# Formation energy, volume per atom and band gap of crystals of space group Cm

Each row gives one of 16 crystals of space group Cm, with the formation energy, volume per atom and band gap calculated with PBE in SIESTA 5.4.2.

| crystal | formation energy (eV/atom) | volume per atom (Å³) | band gap (eV) |
|---|---|---|---|
| ZrHf5AlGaN2 | -1.0698 | 16.879 | 0.00 |
| AlGa5N6 | -0.7468 | 11.672 | 2.06 |
| ZrTaNb5N7 | -1.2961 | 11.099 | 0.00 |
| Al5In3Sb4As2P2 | -0.2479 | 28.322 | 0.40 |
| Si3Ge2Sn3 | 0.1812 | 27.362 | 0.00 |
| In6Sb3As2P | -0.0016 | 27.326 | 0.00 |
| BaMgBi2Sb2 | -0.3182 | 34.320 | 0.00 |
| ZrHf2Ti2N5 | -1.8927 | 11.142 | 0.00 |
| Al3GaSb3P | -0.2372 | 27.924 | 0.34 |
| Al6SbN5 | -1.0129 | 13.889 | 0.00 |
| Al3Ga3In2N8 | -0.7552 | 12.489 | 1.29 |
| YSc5InN7 | -1.7555 | 12.264 | 0.45 |
| WMo2Si5Ge | -0.3560 | 14.030 | 0.00 |
| In4SbP3 | -0.1709 | 29.064 | 0.00 |
| Cd8Te6SeS | -0.4073 | 33.512 | 0.48 |
| Ba2Zr3HfSn2O12 | -3.0323 | 14.993 | 3.05 |

As a rule, the formation energy is higher where the volume per atom is larger, with some exceptions. BaMgBi2Sb2 has a larger volume per atom than Si3Ge2Sn3 (34.320 Å³ against 27.362 Å³). Its formation energy, at -0.3182 eV/atom, is nevertheless lower than the 0.1812 eV/atom of Si3Ge2Sn3.

For the 3 crystals that contain hafnium, the mean formation energy comes to -1.9983 eV/atom. For the others it comes to -0.5480 eV/atom. The formation energy ranges from -3.0323 eV/atom for Ba2Zr3HfSn2O12 to 0.1812 eV/atom for Si3Ge2Sn3.